Listed below are 12 single layers that contain chlorine. Their density of states near the Fermi level and mean nearest-neighbour distance were calculated in CP2K with PBE.

```
crystal    DOS within 0.2 eV of the Fermi level (states/eV per atom)  mean nearest-neighbour distance (Å)
Sc4NCl4O                                                       0.275                                 2.38
Sc4SiCl4O                                                      0.311                                 2.50
Sc4CCl4O                                                       0.319                                 2.40
Fe2AsCl                                                        0.471                                 2.46
Fe2SbCl                                                        0.477                                 2.52
TaAsCl                                                         0.532                                 2.60
TiClO                                                          0.554                                 2.15
Fe2PCl                                                         0.561                                 2.35
Fe2BiCl                                                        0.572                                 2.56
TiCl2                                                          0.754                                 2.48
NiClO                                                          0.770                                 2.06
YZrCl2                                                         0.891                                 2.71
```

Mean nearest-neighbour distance and density of states near the Fermi level show no clear relation in this table.